## Table of volume per atom and density for elemental crystals

Below you find the volume per atom and density for 9 elemental crystals. The numbers are calculated values. We used r2SCAN+SOC in VASP.

```json
[
  {"crystal": "Gd", "structure": "bcc", "volume per atom (Å³)": 33.2, "density (g/cm³)": 7.9},
  {"crystal": "Pb", "structure": "bcc", "volume per atom (Å³)": 31.0, "density (g/cm³)": 11.1},
  {"crystal": "Sn", "structure": "bcc", "volume per atom (Å³)": 27.2, "density (g/cm³)": 7.2},
  {"crystal": "In", "structure": "bcc", "volume per atom (Å³)": 26.7, "density (g/cm³)": 7.1},
  {"crystal": "In", "structure": "I4/mmm", "volume per atom (Å³)": 26.1, "density (g/cm³)": 7.3},
  {"crystal": "Ga", "structure": "diamond", "volume per atom (Å³)": 24.1, "density (g/cm³)": 4.8},
  {"crystal": "Ge", "structure": "P6_3/mmc", "volume per atom (Å³)": 22.8, "density (g/cm³)": 5.3},
  {"crystal": "Ge", "structure": "diamond", "volume per atom (Å³)": 22.8, "density (g/cm³)": 5.3},
  {"crystal": "Be", "structure": "diamond", "volume per atom (Å³)": 15.0, "density (g/cm³)": 1.0}
]
```

Crystals with a higher density tend to have a larger volume per atom as well. Ge (P6_3/mmc) and Ga break the pattern. Ge (P6_3/mmc) has the higher density, at 5.3 g/cm³ against 4.8 g/cm³. Its volume per atom, 22.8 Å³, is smaller than the 24.1 Å³ of Ga.

The density of a crystal follows from two numbers, the mean atomic mass and the volume per atom. Take their ratio, using u and Å³, and multiply by 1.6605. The result is in g/cm³. The highest density belongs to Pb (11.1 g/cm³). The lowest density belongs to Be (1.0 g/cm³).